## Crystals of space group Amm2, volume per atom, minimum direct gap and formation energy

This entry collects volume per atom, minimum direct gap and formation energy of 11 crystals of space group Amm2. We calculated everything with PBEsol, using VASP. For the mean atomic mass, the formula is all we need, so it isn't a result of the calculations.

| crystal | volume per atom (Å³) | mean atomic mass (u) | minimum direct gap (eV) | formation energy (eV/atom) |
|---|---|---|---|---|
| Ba3Ti2SnO9 | 13.2 | 51 | 2.74 | −2.954 |
| GaIn3AsP3 | 24.7 | 73 | 0.39 | −0.231 |
| Hf3SiO8 | 10.5 | 58 | 3.56 | −3.241 |
| CaCdS2O8 | 12.4 | 29 | 4.06 | −1.893 |
| Cd3PbS4 | 27.0 | 84 | 1.53 | −0.498 |
| ZrPN3 | 14.5 | 33 | 0.57 | −0.941 |
| NbPb2BiO6 | 16.8 | 81 | 1.74 | −1.710 |
| Zr2TlSbO6 | 14.3 | 60 | 2.64 | −2.496 |
| CsBC7 | 14.6 | 25 | 0.46 | −0.131 |
| Ba2ScTaO6 | 13.8 | 60 | 1.33 | −3.271 |
| NaNbO3 | 12.4 | 33 | 2.91 | −2.593 |

The minimum direct gap runs from 0.39 eV for GaIn3AsP3 up to 4.06 eV for CaCdS2O8. On the whole, crystals with a larger minimum direct gap have a smaller volume per atom, though not every pair follows this. Compare Cd3PbS4 with CsBC7: minimum direct gap is 1.53 eV and 0.46 eV, volume per atom is 27.0 Å³ and 14.6 Å³. So Cd3PbS4 has the larger minimum direct gap but the larger volume per atom. Same story for NbPb2BiO6 versus ZrPN3. The minimum direct gap of NbPb2BiO6 is larger, 1.74 eV compared with 0.57 eV, but its volume per atom is larger, at 16.8 Å³ against 14.5 Å³ for ZrPN3.